The table below lists the longitudinal speed of sound, Debye temperature and maximum zone-centre phonon frequency without LO shift of 12 crystals of space group Immm, which I calculated with PET-MAD-S 1.6 in UPET 0.3.1.

```
crystal,longitudinal speed of sound (km/s),elastic Debye temperature (K),"max. phonon at Γ, no LO shift (cm⁻¹)"
GaIn2Te2Se,3.326,202,134.17
NbMo3,5.370,382,223.93
Al2Pb,3.225,166,304.07
Cd2HgF6,4.496,289,386.34
Zr4Hf3N7,6.264,526,504.21
YSc2N3,8.585,761,542.45
ZrTi2N3,8.434,734,553.03
Sc2InN3,7.924,679,556.65
Ti4VN5,9.111,808,559.00
HfTi4N5,7.754,689,583.69
TaNb2C3,6.335,525,587.43
Al2InN3,8.497,760,683.43
```

There was a general tendency for a higher longitudinal speed of sound to go with a higher Debye temperature. Sc2InN3 and HfTi4N5 did not fit this. The longitudinal speed of sound of Sc2InN3 was higher (7.924 km/s against 7.754 km/s), but its Debye temperature was lower, 679 K against 689 K.